### Computed minimum direct gaps of crystals of three elements

For 10 crystals of three elements we calculated the minimum direct gaps with r2SCANh in VASP 6.6.1, and the results are gathered in the table below. The crystal structures used here had been relaxed beforehand with PBE. Note on the columns: the mean atomic mass follows from the formula alone and does not depend on the calculations.

| crystal | minimum direct gap (eV) | mean atomic mass (u) |
|---|---|---|
| Ga2PN (P-4m2) | 0.36 | 46.1 |
| GaIn3N4 (P-43m) | 0.78 | 58.8 |
| TiSiC2 (P3m1) | 2.24 | 25.0 |
| MgZn2O3 (P3m1) | 2.57 | 33.8 |
| HfTi3O8 (C2/m) | 3.14 | 37.5 |
| SrTiO3 (R3m) | 3.83 | 36.7 |
| SiGeO4 (P-42_1m) | 4.37 | 27.5 |
| NaVO3 (C2/c) | 4.41 | 24.4 |
| Ba2MgBr6 (P-3m1) | 4.53 | 86.5 |
| Ba2MgF6 (P-3m1) | 7.18 | 45.9 |

Looking at the minimum direct gap, the values span from 0.36 eV for Ga2PN to 7.18 eV for Ba2MgF6. Knowing the mean atomic mass of a crystal here does not tell you much about its minimum direct gap, since the two are not related in any obvious way. Averaged over the 3 crystals that contain magnesium, the minimum direct gap is 4.76 eV, compared with 2.73 eV for the rest. Ga2PN and Ba2MgF6 match closely in mean atomic mass (46.1 u versus 45.9 u) but are well apart in minimum direct gap, where Ga2PN has 0.36 eV and Ba2MgF6 has 7.18 eV.